Listed here are the substitution energy, change in volume per atom and distance to the site's neighbours of 18 point defects in crystals that contain aluminium, as obtained from PET-OMAD-S calculations run in UPET.

```
crystal,crystal structure,defect,substitution energy (eV),change in volume (%),mean distance to neighbours (Å)
Zr4AlCdC2,P-6m2,"Sn-doped, −0.75% biaxial strain in the (0001) plane, cell of 32 atoms",-0.853,0.27,3.1739
Ti6Al16Ir7,Fm-3m,"Nb-doped, cell of 29 atoms",0.147,0.02,3.0151
Nb2AlC,P6_3/mmc,"Cd-doped, cell of 32 atoms",1.054,0.94,3.0049
Al2In2Sb3As,R3m,"Pb-doped, cell of 32 atoms",0.764,0.68,2.8718
AlGa2In3As6,P3m1,"Te-doped, cell of 36 atoms",0.137,1.73,2.7866
Al2Pt,antifluorite,"Hg-doped, cell of 24 atoms",1.558,1.73,2.6752
MgAl2,I4_1/amd,"Zn-doped, +1.5% biaxial strain in the (001) plane, cell of 24 atoms",-0.191,-0.56,2.6422
BaAl2P2,P6_3/mmc,"Se-doped, cell of 30 atoms",-0.562,0.60,2.6107
Al5GaAs6,Pmm2,"Sb-doped, cell of 24 atoms",0.657,1.97,2.5998
AlGaIn2Sb4,P3m1,"Zn-doped, −2.4% biaxial strain in the (0001) plane, cell of 32 atoms",0.109,-0.69,2.5937
Al2AsP,R3m,"Se-doped, cell of 28 atoms",-0.277,0.75,2.5425
Al3Ga5As8,P3m1,"Ge-doped, cell of 48 atoms",0.841,0.09,2.4620
AlAgO2,P6_3/mmc,"Pb-doped, cell of 32 atoms",0.378,2.21,2.2925
ScAlCO,R-3m,"P-doped, cell of 32 atoms",-0.083,3.09,2.2483
ScAlN2,C2/m,"Si-doped, cell of 24 atoms",1.472,0.21,2.0512
Al3Ga2InN6,Cm,"Mg-doped, cell of 24 atoms",0.991,1.46,2.0269
Al2In4PN5,Cm,"Ga-doped, cell of 24 atoms",1.347,0.54,2.0171
AlInCdO4,R3m,"Ge-doped, cell of 28 atoms",3.628,1.11,1.8784
```

The change in volume per atom does not follow the distance to the site's neighbours in any clear way here. With a distance to the site's neighbours of 2.6422 Å for Zn-doped MgAl2 and 2.5998 Å for Sb-doped Al5GaAs6, the two are almost equal in distance to the site's neighbours. Their change in volume per atom, however, differs clearly: -0.56 % against 1.97 %. The largest change in volume per atom in the table belongs to P-doped ScAlCO, at 3.09 %. The smallest belongs to Zn-doped AlGaIn2Sb4, at -0.69 %. All defects considered here are neutral. Their energies refer to atoms exchanged with the pure elements.